### Sheets that contain selenium, calculated band gap, layer spacing and interlayer binding energy

Values of band gap, layer spacing and interlayer binding energy for 8 sheets that contain selenium follow. They were calculated with LDA in CP2K.

\begin{tabular}{lrrrr}
\hline
crystal & form & band gap (eV) & layer spacing (Å) & binding energy of the two layers (J/m²) \\
\hline
In2SeS & parallel, S over Se & 1.249 & 8.89 & 0.076 \\
InSe & parallel, Se over Se & 1.202 & 9.05 & 0.075 \\
MoTeSe & turned 180°, Te over a hollow & 0.787 & 6.79 & 0.202 \\
GaSbSe2S & parallel, Se over Se & 0.408 & 8.87 & 0.238 \\
ScGe2SbSe5 & parallel, Se over a deeper Se & 0.000 & 15.72 & 0.219 \\
Sc2GeTe2Se2 & parallel, Se over Ge & 0.000 & 13.52 & 0.206 \\
TiTeSe & parallel, Se over Se & 0.000 & 6.27 & 0.275 \\
GeSb2Se4 & turned 180°, Se over Sb & 0.000 & 12.87 & 0.272 \\
\hline
\end{tabular}

The 3 crystals that contain germanium have a mean band gap of 0.000 eV, the others one of 0.729 eV. Crystals with a larger band gap mostly have a lower interlayer binding energy. Compared with Sc2GeTe2Se2, GaSbSe2S has the larger band gap (0.408 eV against 0.000 eV), yet its interlayer binding energy of 0.238 J/m² is higher than the 0.206 J/m² of Sc2GeTe2Se2.